Using VASP with PBEsol, the Fermi velocity and density of states near the Fermi level of 15 crystals that contain nickel were calculated, and they are listed in the following table. The crystal structures had been relaxed with PBE before these calculations. The column for mean atomic mass follows from the formula of each crystal and does not depend on the calculations.

\begin{tabular}{lrrrr}
\hline
crystal & structure & mean atomic mass (u) & mean Fermi velocity (×10⁵ m/s) & DOS within 0.2 eV of the Fermi level (states/eV per atom) \\
\hline
LiAl2Ni & Heusler & 29.90 & 9.3 & 0.251 \\
FeNiB2 & Amm2 & 34.04 & 3.2 & 0.420 \\
Al2Ni & Immm & 37.55 & 7.8 & 0.266 \\
NiSi2 & fluorite & 38.29 & 6.9 & 0.306 \\
MnNi2Ge & Heusler & 61.24 & 4.0 & 0.673 \\
Zn2NiCu & P4/mmm & 63.25 & 6.8 & 0.416 \\
NiPdSiGe & Pmm2 & 66.46 & 6.1 & 0.316 \\
CoNiAs2 & P-3m1 & 66.87 & 4.4 & 0.696 \\
Ni3Sn & R-3m & 73.70 & 1.8 & 1.451 \\
CoNiMo2 & Pmmm & 77.38 & 3.5 & 0.842 \\
Ni2AsI & P-6m2 & 79.80 & 3.7 & 0.678 \\
NiRu & P4/mmm & 79.88 & 3.6 & 1.433 \\
TaCo2Ni & Pmm2 & 89.38 & 2.7 & 0.869 \\
VNiPt & Imm2 & 101.57 & 3.5 & 0.836 \\
NiPtGe & I-4m2 & 108.80 & 8.2 & 0.329 \\
\hline
\end{tabular}

Crystals with a higher Fermi velocity mostly have a lower density of states near the Fermi level. CoNiAs2 goes against this tendency: its Fermi velocity is higher than that of FeNiB2 (4.4 ×10⁵ m/s against 3.2 ×10⁵ m/s), yet its density of states near the Fermi level is higher (0.696 states/eV per atom against 0.420 states/eV per atom). The Fermi velocity of LiAl2Ni, 9.3 ×10⁵ m/s, is the highest value in the table, and that of Ni3Sn, 1.8 ×10⁵ m/s, is the lowest.